This table gives calculated values, not measured ones: the bulk modulus, minimum optical phonon frequency and lattice parameter c of 6 crystals of space group R3, obtained with r2SCAN+rVV10 in the unnamed code.

```
crystal    bulk modulus (GPa)  min. optical phonon at Γ (cm⁻¹)   c (Å)
MgZnGe2O6               195.2                            142.9  13.762
MgZnSn2O6               169.4                            133.0  14.033
MgHf2ZnO6               171.2                            119.4  14.027
Mo3Te5Se                 38.4                             96.8  20.983
Hf3Te5Se                 27.8                             57.9  20.166
PbSb2O6                  58.8                             44.6  14.276
```

The table shows a tendency for the minimum optical phonon frequency to increase along with the bulk modulus. MgHf2ZnO6 departs from this tendency: its bulk modulus is higher than that of MgZnSn2O6 (171.2 GPa against 169.4 GPa), yet its minimum optical phonon frequency is lower (119.4 cm⁻¹ against 133.0 cm⁻¹).